# Results: basal-plane Drude plasma energy, density and basal-plane product of resistivity and mean free path of crystals of space group P4/mmm that contain tungsten

In the table, 9 crystals of space group P4/mmm that contain tungsten are listed together with their basal-plane Drude plasma energy, density and basal-plane product of resistivity and mean free path, obtained from PBEsol calculations performed in the unnamed code.

```
crystal,basal-plane Drude plasma energy (eV),density (g/cm³),basal-plane product of resistivity and mean free path (×10⁻¹⁶ Ω m²)
Ti3W,6.361,8.396,4.38
NbW,7.587,13.951,6.88
Ti2AlW,4.552,8.075,10.72
TaWGe4,4.573,11.808,15.24
NbWGe4,4.414,10.202,15.13
AgIr2W,7.699,18.590,5.44
TaW,7.397,18.306,6.26
VWGe4,4.013,9.971,13.89
TiTaW2,7.940,15.421,4.80
```

The basal-plane Drude plasma energies roughly follow the densities, with the higher basal-plane Drude plasma energies found mostly among the crystals of higher density. This does not hold for NbWGe4 compared with Ti3W. With a higher density, 10.202 g/cm³ versus 8.396 g/cm³, NbWGe4 nonetheless has a lower basal-plane Drude plasma energy, 4.414 eV versus 6.361 eV. A further exception is found for VWGe4 and Ti2AlW: VWGe4 has the higher density (9.971 g/cm³ against 8.075 g/cm³), yet its basal-plane Drude plasma energy is lower than that of Ti2AlW (4.013 eV against 4.552 eV).